Computed gap between filled and empty levels and maximum atomic spin moment across point defects in crystals that contain tantalum

The table below lists the gap between filled and empty levels and maximum atomic spin moment of 6 point defects in crystals that contain tantalum, all calculated with HSE06@PBE in GPAW. The structures themselves come from an earlier relaxation with LDA.

```
crystal,crystal structure,defect,gap between filled and empty levels (eV),max. spin moment of an atom (μB)
LaYTa2O8,C2,"Y-on-Ta antisite (site 2 of 2), cell of 24 atoms",1.6,0.30
TaAlSi2O8,I-4m2,"Si vacancy (site 2 of 2), cell of 23 atoms",2.4,0.65
Ta2O5,Cmmm,10% N,2.4,0.24
LaTaO4,Cmc2_1,"La vacancy, cell of 23 atoms",2.0,0.28
Rb3TaO8,I-42m,"F-doped, cell of 24 atoms",1.9,0.20
TaNbO5,Pm,"N-doped, cell of 28 atoms",2.1,0.26
```

No clear pattern links gap between filled and empty levels and maximum atomic spin moment among these crystals.